# Point defects in crystals that contain sodium: distance to the site's neighbours and change in volume per atom

This table brings together 10 point defects in crystals that contain sodium and reports their distance to the site's neighbours and change in volume per atom, which we compute with SevenNet-0 in SevenNet 0.13.0.

| crystal | crystal structure | defect | mean distance to neighbours (Å) | change in volume (%) |
|---|---|---|---|---|
| Na3CaYSe4 | P-43m | Ti-doped, cell of 36 atoms | 2.4883 | -2.818 |
| NaMnO2 | P2/c | Cd-doped, cell of 32 atoms | 2.3703 | 0.332 |
| NaH2N | Fddd | C-doped, cell of 32 atoms | 1.1232 | -1.599 |
| NaCrS2 | R-3m | 7.14% P | 2.3939 | -0.079 |
| Cs2NaInF6 | Fm-3m | K-doped, cell of 40 atoms | 2.5122 | 3.568 |
| NaNbSe2 | P6_3/mmc | 25% Ba, +1.2% biaxial strain in the (0001) plane | 3.2244 | 2.558 |
| Na2LiC3N3O3 | Cm | P-doped, cell of 36 atoms | 1.6141 | 8.429 |
| Na2CO3 | C2/m | 25% B | 1.3747 | 0.860 |
| KNaTa2O6 | P4/mmm | Cl-doped, cell of 40 atoms | 2.4582 | 5.439 |
| Na6HgSb | P-6m2 | In-doped, cell of 48 atoms | 3.4714 | 0.451 |

At the top of the range in change in volume per atom stands P-doped Na2LiC3N3O3 with 8.429 %. At the bottom stands Ti-doped Na3CaYSe4 with -2.818 %. Knowing the distance to the site's neighbours of a crystal here tells little about its change in volume per atom.

The distance to the site's neighbours hardly separates Ti-doped Na3CaYSe4 from K-doped Cs2NaInF6, at 2.4883 Å and 2.5122 Å, while the change in volume per atom does, at -2.818 % and 3.568 %. Of the crystals in the table, 4 contain oxygen. Their mean change in volume per atom is 3.765 %, against 0.347 % for the remainder.